Calculated formation energy and volume per atom of crystals of space group I4_1/amd that contain oxygen

Listed here are 8 crystals of space group I4_1/amd that contain oxygen with their formation energy and volume per atom. The values were calculated with SevenNet-l3i5, using SevenNet. The column of mean atomic mass is fixed by the formula of each crystal and is not a computed result.

| crystal | formation energy (eV/atom) | volume per atom (Å³) | mean atomic mass (u) |
|---|---|---|---|
| TiO2 | -3.049 | 11.73 | 26.62 |
| MgZnO2 | -2.004 | 9.94 | 30.42 |
| LaPO4 | -3.027 | 14.00 | 38.98 |
| CaCu2O2 | -1.403 | 13.49 | 39.83 |
| ZrO2 | -3.334 | 14.87 | 41.07 |
| SrCu2O2 | -1.388 | 15.04 | 49.34 |
| SbO2 | -1.190 | 15.75 | 51.25 |
| HfO2 | -3.558 | 14.16 | 70.16 |

The volume per atom is largest for SbO2 and smallest for MgZnO2, the two values being 15.75 Å³ and 9.94 Å³. There is a general tendency for the mean atomic mass to be higher in crystals with a larger volume per atom. Compared with HfO2, SrCu2O2 has the larger volume per atom (15.04 Å³ against 14.16 Å³) and yet the lower mean atomic mass (49.34 u against 70.16 u). Descending a group in one element gives the series TiO2 11.73 Å³, ZrO2 14.87 Å³, HfO2 14.16 Å³, yet the volume per atom follows no single direction. Although the volume per atom of LaPO4 (14.00 Å³) is close to that of HfO2 (14.16 Å³), the mean atomic mass is 38.98 u for the one and 70.16 u for the other.